Table contents: minimum direct gap and estimated Vickers hardness of 8 crystals that contain nitrogen, from r2SCAN calculations performed with the unnamed plane-wave code.

| crystal | structure | minimum direct gap (eV) | estimated Vickers hardness (GPa) |
|---|---|---|---|
| AlN | wurtzite | 4.9 | 20 |
| B6AsN5 | Cm | 1.5 | 40 |
| AlGa3In2N6 | P31m | 1.7 | 14 |
| AlGaInN3 | Cm | 1.7 | 14 |
| Ge3N4 | I-43d | 2.4 | 17 |
| AlGaInN3 | P6_3mc | 1.3 | 13 |
| GaIn3N4 | P-43m | 0.3 | 10 |
| AlGa2In3N6 | P31m | 0.9 | 12 |

In most cases the minimum direct gap is larger where the estimated Vickers hardness is higher. B6AsN5 deviates from this trend: its estimated Vickers hardness (40 GPa) exceeds that of Ge3N4 (17 GPa), yet its minimum direct gap (1.5 eV) is smaller than that of Ge3N4 (2.4 eV).